The Poisson's ratio, bulk modulus and longitudinal speed of sound of crystals with the rock-salt structure

The table below lists the Poisson's ratio, bulk modulus and longitudinal speed of sound of 7 crystals with the rock-salt structure, all calculated with PBE+D3 in CP2K.

| crystal | Poisson's ratio | bulk modulus (GPa) | longitudinal speed of sound (km/s) |
|---|---|---|---|
| CdO | 0.3422 | 125 | 4.826 |
| CdSe | 0.2921 | 70 | 4.069 |
| AgI | 0.3561 | 38 | 2.819 |
| AgCl | 0.4167 | 49 | 3.290 |
| GaN | 0.2193 | 217 | 7.612 |
| NaCl | 0.2357 | 24 | 4.574 |
| CdS | 0.2911 | 81 | 4.755 |

At 217 GPa, the bulk modulus of GaN is highest among these crystals, and at 24 GPa, that of NaCl is lowest. On the whole, the bulk modulus follows the longitudinal speed of sound, with crystals of higher longitudinal speed of sound mostly showing a higher bulk modulus. Comparing NaCl with AgCl shows a departure from the tendency: NaCl has the higher longitudinal speed of sound (4.574 km/s versus 3.290 km/s) but the lower bulk modulus (24 GPa versus 49 GPa). The bulk modulus decreases monotonically along CdO 125 GPa, CdS 81 GPa, CdSe 70 GPa, in which one element is replaced by the next heavier member of its group.